The following table gives the distance to the site's neighbours and change in volume per atom of 20 point defects in crystals that contain molybdenum. Every value in it was calculated with CHGNet 0.3.0+D3(BJ) in the chgnet package.

| crystal | crystal structure | defect | mean distance to neighbours (Å) | change in volume (%) |
|---|---|---|---|---|
| WMo3Se3S5 | Pm | Fe-doped, cell of 24 atoms | 2.387 | -0.74 |
| WMoSe3S | P3m1 | Sb-doped, cell of 24 atoms | 2.704 | 2.96 |
| MoS2 | P6_3/mmc | 25% Cu | 2.344 | -0.44 |
| Mo2TeSeS2 | P3m1 | Sb-doped, cell of 24 atoms | 2.792 | -0.86 |
| WMoO4 | P-6m2 | 25% F, −1% biaxial strain in the (0001) plane | 2.202 | 1.85 |
| Mo2TeSe3 | P3m1 | W-doped, cell of 24 atoms | 2.542 | 0.27 |
| WMo3S8 | Cm | Ta-doped, cell of 48 atoms | 2.446 | 0.36 |
| WMoTeSe3 | P3m1 | V-doped, cell of 24 atoms | 2.521 | -0.74 |
| WMoS4 | P-6m2 | 2.78% Cl | 2.488 | 0.24 |
| W3MoSeS7 | P3m1 | 14.3% Sb | 2.792 | 2.20 |
| Mo2Se3S | P3m1 | Sb-doped, cell of 24 atoms | 2.787 | -1.12 |
| Mo3TeSe4S | Cm | Sb-doped, cell of 27 atoms | 2.736 | 0.30 |
| WMo3Se8 | P-6m2 | In-doped, cell of 36 atoms | 2.699 | 1.85 |
| WMoSe4 | P-6m2 | I-doped, cell of 24 atoms | 2.756 | 2.46 |
| Mo4Se5S3 | Cm | 10% P | 2.423 | -0.79 |
| MoSeS | R3m | 11.1% Cl, −3% biaxial strain in the (0001) plane | 2.473 | 0.73 |
| W3MoSe8 | Pmm2 | 12.5% Br | 2.618 | 1.29 |
| Mo2SeS3 | Imm2 | W-doped, cell of 24 atoms | 2.478 | 0.22 |
| MoTeS | P-3m1 | 12.5% I, −0.8% biaxial strain in the (0001) plane | 2.734 | 0.34 |
| WMoSeS3 | P3m1 | 8.33% Cl | 2.492 | 0.50 |

With 2.736 Å and 2.756 Å, Sb-doped Mo3TeSe4S and I-doped WMoSe4 are almost equal in distance to the site's neighbours. Their change in volume per atom, however, is 0.30 % and 2.46 %. Here distance to the site's neighbours and change in volume per atom do not follow each other in any obvious way. If I average the distance to the site's neighbours over the 15 crystals that contain selenium, I get 2.613 Å. For the rest the mean is 2.443 Å.